Calculated band gap and ionisation energy for films that contain selenium

I ran PBEsol calculations in GPAW 26.7.0 for 9 films that contain selenium, and the table gives their band gap and ionisation energy. Before these calculations, I relaxed the crystal structures with PBE.

| crystal | crystal structure | film | band gap (eV) | ionisation energy (eV) |
|---|---|---|---|---|
| Cd2Hg2SeS3(11-20) | P3m1 | 10.7 Å | 1.204 | 5.640 |
| TlBiSe2(11-20) | R-3m | 8.6 Å | 1.107 | 4.762 |
| Cd3Te2Se(10-10) | – | 12 Å, Se at the surface | 1.083 | 5.638 |
| Zn3TeSeS(11-20) | P3m1 | 6.1 Å | 1.948 | 5.665 |
| SrAgSeF(100) | P4/nmm | 8.4 Å | 0.742 | 3.769 |
| Pb3SeS2(110) | I4/mmm | 9.1 Å | 0.830 | 4.457 |
| ZnCdSeS(11-20) | P3m1 | 8.2 Å | 1.740 | 5.921 |
| Mg3TeSeS(11-20) | P3m1 | 4.3 Å | 3.126 | 6.273 |
| Bi2Sb2Te3Se3(010) | Cm | 8.4 Å | 0.816 | 4.738 |

- The ionisation energy and the band gap tend to move together in this set: crystals with a higher ionisation energy usually have a larger band gap.
- Cd3Te2Se(10-10) does not follow this: its ionisation energy is higher than that of TlBiSe2(11-20) (5.638 eV against 4.762 eV), yet its band gap is smaller (1.083 eV against 1.107 eV).
- I split the table into the 5 crystals that contain sulfur and the others. The mean band gap is 1.770 eV in the first group and 0.937 eV in the second.